Calculated values of effective electron mass and band gap follow for 19 crystals of three elements. Method: LDA. Program: ABINIT. Geometries come from an earlier relaxation with PBEsol.

| crystal | structure | electron mass (mₑ) | band gap (eV) |
|---|---|---|---|
| WSO6 | P4mm | 1.782 | 1.332 |
| Ga3P2N | Cmc2_1 | 0.354 | 1.523 |
| Hf2Si3C5 | P3m1 | 0.713 | 1.152 |
| ZnPbO2 | P4/nmm | 0.259 | 0.354 |
| BaTiO3 | P4mm | 0.577 | 1.791 |
| RbInTe2 | I4/mcm | 0.273 | 0.937 |
| Ba4S3O | Pm-3m | 0.414 | 1.435 |
| Al4SbAs3 | P3m1 | 0.129 | 0.474 |
| Hg2IBr | I4mm | 0.225 | 1.310 |
| BaTeO4 | F-43m | 0.345 | 1.992 |
| B2CS | R3m | 0.351 | 0.791 |
| BaZrO3 | cubic perovskite | 0.474 | 3.124 |
| KInTe2 | I4/mcm | 0.252 | 0.822 |
| HfSi5C6 | P3m1 | 0.447 | 1.081 |
| ScNbO4 | Cmmm | 0.829 | 2.105 |
| InBN2 | P-4m2 | 0.180 | 0.894 |
| GaAlSb2 | I-42d | 0.036 | 0.575 |
| ZrSi5C6 | P3m1 | 0.306 | 0.687 |
| B4PN3 | P-43m | 0.354 | 1.644 |

Of the crystals listed, WSO6 has the largest effective electron mass (1.782 mₑ). The smallest belongs to GaAlSb2 (0.036 mₑ). As a rule, though with exceptions, a crystal with a larger effective electron mass here also has a larger band gap.

Not every pair follows the tendency. Hf2Si3C5 has a larger effective electron mass than BaTeO4 (0.713 mₑ and 0.345 mₑ), but its band gap is smaller (1.152 eV and 1.992 eV). BaTeO4 and B2CS have nearly the same effective electron mass (0.345 mₑ and 0.351 mₑ) but clearly different band gap: 1.992 eV against 0.791 eV.